The following table gives the formation energy, maximum atomic spin moment, density and lattice parameter a for 6 crystals of space group P-3m1 that contain tellurium. These values come from PBE+D3(BJ) calculations carried out in VASP.

| crystal | formation energy (eV/atom) | max. spin moment of an atom (μB) | density (g/cm³) | a (Å) |
|---|---|---|---|---|
| VTeS | −0.63 | 0.56 | 5.78 | 3.35 |
| VTeSe | −0.49 | 0.87 | 6.58 | 3.41 |
| Mn2Sb2Te5 | −0.13 | 4.12 | 6.64 | 4.14 |
| Hf3V2Te10 | −0.59 | 1.39 | 8.00 | 3.78 |
| VPt2Te2Se4 | −0.39 | 1.65 | 8.64 | 3.81 |
| Re2TeSe2S | −0.08 | 0.37 | 9.64 | 3.28 |

The maximum atomic spin moment is largest for Mn2Sb2Te5 (4.12 μB) and smallest for Re2TeSe2S (0.37 μB). Without exception, the order of the crystals in lattice parameter a matches their order in maximum atomic spin moment.